Here are 15 platinum vacancies in crystals that contain silicon with their density of states near the Fermi level and defect formation energy, calculated with PBEsol using VASP.

```
crystal     crystal structure                                                                 defect  DOS within 0.4 eV of the Fermi level (states/eV per atom)  defect formation energy (eV)
ThPt2Si2                 Immm  Pt vacancy, −1.2% biaxial strain in the (100) plane, cell of 24 atoms                                                        0.5                           1.5
Pd2Pt2SiGe               Pmmm                                           Pt vacancy, cell of 23 atoms                                                        0.3                           1.5
PtRuRe2Si2             Pmn2_1                                           Pt vacancy, cell of 23 atoms                                                        0.6                           1.6
Pt4Si3Ge               Pmn2_1                             Pt vacancy (site 3 of 3), cell of 31 atoms                                                        0.3                           1.6
PdPt7Si7Ge                 Pm                             Pt vacancy (site 5 of 7), cell of 31 atoms                                                        0.3                           1.8
NiPt3Si4                   Pm                             Pt vacancy (site 3 of 3), cell of 31 atoms                                                        0.3                           1.8
NiPtSi2                  P4mm                                           Pt vacancy, cell of 31 atoms                                                        0.3                           1.9
Pt2SiGe                  Pmma                   Pt vacancy (next to 2 Ge and 4 Si), cell of 31 atoms                                                        0.2                           2.0
Pt2Si                    Fmmm  Pt vacancy, +1.2% biaxial strain in the (110) plane, cell of 23 atoms                                                        0.3                           2.1
TiPt3Si4                   Pm                             Pt vacancy (site 1 of 3), cell of 31 atoms                                                        0.5                           2.1
PtIrSi2                    Cm                             Pt vacancy (site 3 of 3), cell of 31 atoms                                                        0.2                           2.4
NiPd2PtSi4                 Pm                             Pt vacancy (site 1 of 2), cell of 31 atoms                                                        0.3                           2.5
PdPtIr2Si4                 Pm                                           Pt vacancy, cell of 31 atoms                                                        0.2                           2.6
Ti2NiPtSi2             Pmn2_1                                           Pt vacancy, cell of 23 atoms                                                        0.6                           3.0
FePtSi4                  R-3m                                           Pt vacancy, cell of 23 atoms                                                        0.4                           3.5
```

The 4 crystals that contain germanium have a mean defect formation energy of 1.7 eV, and the others one of 2.3 eV. For these crystals, the defect formation energy does not follow the density of states near the Fermi level in any obvious way. For the defects, I assumed neutral charge, with energies given for exchange of atoms with the pure elements.